This section collects distance to the site's neighbours and substitution energy for 9 point defects in crystals that contain selenium. The values are results of MACE-MPA-0+D3(BJ) calculations carried out with MACE.

| crystal | crystal structure | defect | mean distance to neighbours (Å) | substitution energy (eV) |
|---|---|---|---|---|
| Zn2TeSe | P-4m2 | Cl-doped, cell of 32 atoms | 2.681 | 0.0 |
| Sn2SeS3 | P3m1 | I-doped, cell of 24 atoms | 3.047 | 0.2 |
| WMoSe4 | C2/m | V-doped, cell of 24 atoms | 2.493 | 0.2 |
| WSeS | – | Br-doped, sheet, cell of 36 atoms | 2.601 | 0.5 |
| Cd3SeS2 | C2 | Te-doped, cell of 24 atoms | 3.141 | 0.6 |
| Al4Se3S | P3m1 | Zn-doped, cell of 32 atoms | 2.426 | 0.7 |
| Ga3InSe4 | P3m1 | Pb-doped, cell of 32 atoms | 2.698 | 0.9 |
| InSe | P-6m2 | Na-doped, cell of 32 atoms | 2.933 | 0.9 |
| WTeSe | – | Sb-doped, sheet, cell of 36 atoms | 2.828 | 2.0 |

The substitution energy does not follow the distance to the site's neighbours in any evident way for this set of crystals. At the upper end of the substitution energy column stands Sb-doped WTeSe with 2.0 eV. At the lower end stands Cl-doped Zn2TeSe with 0.0 eV. The distance to the site's neighbours is almost equal for Cl-doped Zn2TeSe (2.681 Å) and Pb-doped Ga3InSe4 (2.698 Å), whereas the substitution energy is 0.0 eV for the former and 0.9 eV for the latter.

All defects considered are neutral. Their energies are given for atoms exchanged with the pure elements.